**Computed elastic constant C44 and shear modulus of crystals of space group P-6m2 that contain germanium**

The table lists the elastic constant C44 and shear modulus of 13 crystals of space group P-6m2 that contain germanium, calculated at the PET-OMAD-S level with UPET. The mean atomic mass is not a computed quantity but follows directly from the chemical formula.

```
crystal     C44 (GPa)  mean atomic mass (u)  shear modulus (GPa)
Cs2GeCS          6.71                  76.5                   17
Ge2PbC          28.46                  91.1                   38
BaAlGe          34.28                  79.0                   34
La2AgPtGe2      34.71                 121.0                   33
La2CdPtGe2      36.48                 121.8                   36
La2ZnPtGe2      38.56                 113.9                   41
SiGe            40.02                  50.4                   46
ZnCu6Ge         44.72                  64.9                   45
Ge2SnC          46.20                  69.0                   54
Zr4AlGe         52.96                  77.4                   55
ZrTiGe2        101.76                  71.1                   60
TiMoSiGe       152.75                  61.1                   63
Ta6AlGeC4      158.52                 102.8                  111
```

A higher shear modulus is, for the most part, accompanied by a higher elastic constant C44. This tendency is not without exceptions. Although Ge2PbC has the higher shear modulus (38 GPa against 33 GPa for La2AgPtGe2), its elastic constant C44 of 28.46 GPa is lower than that of La2AgPtGe2, 34.71 GPa. Of all entries, Ta6AlGeC4 shows the highest elastic constant C44, 158.52 GPa, whereas the elastic constant C44 of Cs2GeCS, 6.71 GPa, is the lowest.